## Crystals of space group R32: minimum direct gaps

The minimum direct gaps of 17 crystals of space group R32 were calculated with PBEsol, using GPAW, and are given in the table. All structures had been relaxed with PBE before these calculations. The mean atomic mass column comes from the formula, not from the calculations.

```
crystal    mean atomic mass (u)  minimum direct gap (eV)
CaZrAl2O6                  28.1                    3.626
ScGaO3                     32.5                    3.624
LaSc2BO6                   33.6                    3.574
CdSiO3                     37.7                    1.976
LaYAl2O6                   37.8                    4.530
BaZrAl2O6                  37.9                    3.050
AlInO3                     38.0                    2.528
SrZrFe2O6                  38.7                    0.906
SrSc2SnO6                  39.2                    1.351
LaYSc2O6                   41.4                    3.886
LaYGa2O6                   46.3                    3.435
LaLuAl2O6                  46.4                    4.914
LaIn2BO6                   47.5                    1.173
LuScO3                     53.6                    4.293
LuYO3                      62.4                    4.163
LaLu2YO6                   67.4                    3.330
HfCdO3                     67.8                    2.405
```

No clear relation between minimum direct gap and mean atomic mass shows in this table. The largest minimum direct gap belongs to LaLuAl2O6 (4.914 eV), the smallest minimum direct gap to SrZrFe2O6 (0.906 eV). Mean minimum direct gap: 4.175 eV for the 4 crystals that contain lutetium, 2.774 eV for the others.